Results for crystals that contain calcium: band gap, density and volume per atom

For 10 crystals that contain calcium, the band gap, density and volume per atom were calculated with r2SCAN in VASP. The results are given below.

| crystal | structure | band gap (eV) | density (g/cm³) | volume per atom (Å³) |
|---|---|---|---|---|
| NaCaO2 | P4/mmm | 0.000 | 2.93 | 13.47 |
| SrCaPCl | P4/mmm | 0.434 | 2.97 | 27.17 |
| Ca3P2O8 | R-3m | 6.300 | 3.47 | 11.41 |
| CaV2O6 | Fm-3m | 0.187 | 3.89 | 11.30 |
| Ca6BiSbN2 | Fm-3m | 0.740 | 4.29 | 23.19 |
| CaCu2S2 | I4/mmm | 1.366 | 4.60 | 16.71 |
| CaCu2O3 | Pmmn | 0.000 | 4.87 | 12.24 |
| Ca2InPd2 | C2/c | 0.000 | 5.88 | 23.04 |
| Ca2AuN | Heusler | 0.473 | 6.38 | 18.93 |
| Ca3Hf3Sn2C2 | P-4m2 | 0.000 | 7.37 | 20.66 |

Across the table, SrCaPCl is at the top end of the volume per atom range with 27.17 Å³, and CaV2O6 is at the bottom end with 11.30 Å³. The density and the volume per atom show no clear relation in this table.

The relation used here is density = 1.6605 × (mean atomic mass in u) / (volume per atom in Å³), with the density in g/cm³. The 4 crystals that contain oxygen have a mean volume per atom of 12.11 Å³, against 21.62 Å³ for the others. Despite a similar density of 2.93 g/cm³ for NaCaO2 and 2.97 g/cm³ for SrCaPCl, the two differ in volume per atom: 13.47 Å³ against 27.17 Å³.